# Calculated minimum optical phonon frequency and refractive index of crystals of four elements

We calculated the minimum optical phonon frequency and refractive index of 14 crystals of four elements with PBE, using VASP 6.6.1. The values are collected below.

```
crystal            min. optical phonon at Γ (cm⁻¹)  long-wavelength refractive index
AlBPN (P3m1)                                   184                               2.7
CaSnB2O6 (R-3)                                 164                               1.8
LaTiSbO6 (P312)                                100                               2.1
LaScB2O6 (R-3)                                  93                               1.9
CsLi6BiO6 (R-3m)                                87                               2.0
CaTi2PbO6 (Amm2)                                81                               2.3
Li2TaNbO6 (Pmm2)                                76                               2.1
La2ScAlO6 (R-3)                                 25                               2.2
TiTaAlO6 (P4_2nm)                              −40                               2.4
ZrHfTi2O8 (Cmm2)                               −78                               2.5
LiAgSO4 (P6_3)                                −102                               1.7
Na2TaNbO6 (Fm-3m)                             −129                               2.4
Ca2TaBiO6 (Pmm2)                              −135                               2.1
Al2GaBN4 (Pm)                                 −158                               2.2
```

No clear trend connects the refractive index with the minimum optical phonon frequency here. Of all entries, AlBPN reaches the highest minimum optical phonon frequency with 184 cm⁻¹, while Al2GaBN4 stays at −158 cm⁻¹, the lowest value listed. Phonon frequencies below zero are imaginary frequencies written with a minus sign. Any such value means this form of the structure is unstable.